## Computed mean nearest-neighbour distance and surface energy of films that contain silver

The table lists the mean nearest-neighbour distance and surface energy of 14 films that contain silver, which we calculate with PET-MAD-S 1.6 in UPET.

| crystal | crystal structure | film | mean nearest-neighbour distance (Å) | surface energy (J/m²) |
|---|---|---|---|---|
| CoAgO2(11-20) | R-3m | 8.5 Å | 1.91 | 1.700 |
| ThAg2(11-20) | P6/mmm | 12.0 Å | 2.94 | 1.302 |
| CuAg(11-20) | R-3m | 6.9 Å | 2.58 | 1.262 |
| AlAg(11-20) | WC type | 5.8 Å | 2.68 | 0.986 |
| Cu2AgSn(100) | Pmmn | 4.4 Å | 2.63 | 0.901 |
| LaMgAg2(110) | Heusler | 10.1 Å | 2.94 | 0.807 |
| In4CuAg(100) | I422 | 10.1 Å | 2.74 | 0.592 |
| InAg(11-20) | P3m1 | 4.9 Å | 2.78 | 0.586 |
| In5Ag2(100) | C2/m | 5.0 Å | 3.02 | 0.552 |
| CuAgS(010) | Cmcm | 13.4 Å | 2.29 | 0.451 |
| GaAgSeS(010) | Cc | 12.3 Å | 2.37 | 0.389 |
| AgCl(110) | rock salt | 11.9 Å | 2.68 | 0.389 |
| LiAg3Cl4(100) | C2/m | 6.4 Å | 2.50 | 0.377 |
| CuAgCl2(11-20) | P3m1 | 7.9 Å | 2.29 | 0.058 |

At 1.700 J/m², the surface energy of CoAgO2(11-20) exceeds that of every other crystal here, and at 0.058 J/m², the surface energy of CuAgCl2(11-20) falls below all the rest. In this table, the surface energy and the mean nearest-neighbour distance show no clear relation. The 3 crystals that contain chlorine have a mean surface energy of 0.275 J/m², the others one of 0.866 J/m².